Crystals that contain scandium: volume per atom and density

Calculations with PET-OMAD-S+D3(BJ) in UPET 0.3.1 give the volume per atom and density of the 20 crystals that contain scandium shown in the table. Mean atomic mass is fixed by the formula and needs no calculation.

| crystal | volume per atom (Å³) | density (g/cm³) | mean atomic mass (u) |
|---|---|---|---|
| YSc2InN4 (R3m) | 11.97 | 6.06 | 43.7 |
| Li2ScRhO4 (P-3m1) | 11.72 | 4.00 | 28.2 |
| Sc3InN4 (R-3m) | 11.22 | 5.66 | 38.2 |
| YSc2GaN4 (R3m) | 11.18 | 5.65 | 38.1 |
| Y2ScInN4 (P2/m) | 12.74 | 6.41 | 49.2 |
| ScNbPb2O6 (Amm2) | 13.35 | 8.07 | 64.8 |
| Sc2Al3InN6 (Amm2) | 9.89 | 5.17 | 30.8 |
| Y2Sc4AlN7 (I4mm) | 11.56 | 4.95 | 34.5 |
| ScGa2In3N6 (Cm) | 13.59 | 6.24 | 51.1 |
| ScAl3B4N8 (Pm) | 8.55 | 3.41 | 17.6 |
| YSc2AlN4 (Cmme) | 11.15 | 4.87 | 32.7 |
| ScVO4 (I4_1/amd) | 11.43 | 3.87 | 26.6 |
| YScAl2N4 (P-42m) | 12.79 | 3.96 | 30.5 |
| ScAlGa2O6 (P1) | 10.57 | 4.83 | 30.7 |
| NaLaScNbO6 (C2/m) | 12.44 | 5.28 | 39.6 |
| ScInCu2O4 (C2/m) | 12.85 | 5.67 | 43.9 |
| YScAl2In2N6 (P3m1) | 10.92 | 6.35 | 41.8 |
| ScGaP2 (P3m1) | 22.02 | 3.33 | 44.2 |
| Sc2Al3BN6 (Cm) | 10.47 | 3.51 | 22.1 |
| Sc3AlN4 (Pm-3m) | 10.31 | 4.39 | 27.2 |

- The density ranges from 3.33 g/cm³ for ScGaP2 to 8.07 g/cm³ for ScNbPb2O6.
- Density and mean atomic mass tend to rise together, a higher density mostly going with a higher mean atomic mass.
- The tendency does not hold for Sc2Al3InN6 and ScGaP2: the density of Sc2Al3InN6 is higher (5.17 g/cm³ against 3.33 g/cm³), while its mean atomic mass is lower (30.8 u against 44.2 u).
- That ScGaP2 is less dense than Sc2Al3InN6 while having heavier atoms follows from its volume per atom, 22.02 Å³ against 9.89 Å³.
- The 7 crystals that contain indium have a mean density of 5.94 g/cm³, the others one of 4.62 g/cm³.